The following data cover 10 crystals that contain manganese. For each crystal they give the volume per atom, density and minimum direct gap, calculated with PBE in SIESTA.

| crystal | structure | volume per atom (Å³) | density (g/cm³) | minimum direct gap (eV) |
|---|---|---|---|---|
| V2MnCoBi2 | R3m | 18.0 | 9.77 | 0.3 |
| V2MnCoSb2 | R3m | 16.6 | 7.65 | 0.2 |
| V2MnCoAs2 | R3m | 14.2 | 7.10 | 0.2 |
| MnSe | NiAs type | 19.4 | 5.73 | 0.8 |
| Mn2ZnO4 | I4_1/amd | 11.2 | 5.08 | 1.0 |
| Mn2SO | R-3m | 13.6 | 4.80 | 1.2 |
| CsMnI3 | P6_3/mmc | 41.5 | 4.55 | 2.0 |
| KMnSb | P4/nmm | 29.0 | 4.11 | 1.0 |
| MnP4 | P-1 | 14.8 | 4.00 | 0.5 |
| MnF2 | P4_2/mnm | 13.6 | 3.79 | 2.6 |

Crystals that contain vanadium number 3 in this table. Their mean minimum direct gap is 0.2 eV, compared with 1.3 eV for the others. In most cases, a larger minimum direct gap goes with a lower density. The trend does not hold for Mn2SO relative to MnP4. The minimum direct gap is larger for Mn2SO (1.2 eV) than for MnP4 (0.5 eV). The density of Mn2SO (4.80 g/cm³) is nonetheless higher than that of MnP4 (4.00 g/cm³).

Compared with measurement, PBE usually yields slightly larger volumes. This makes the densities slightly too low.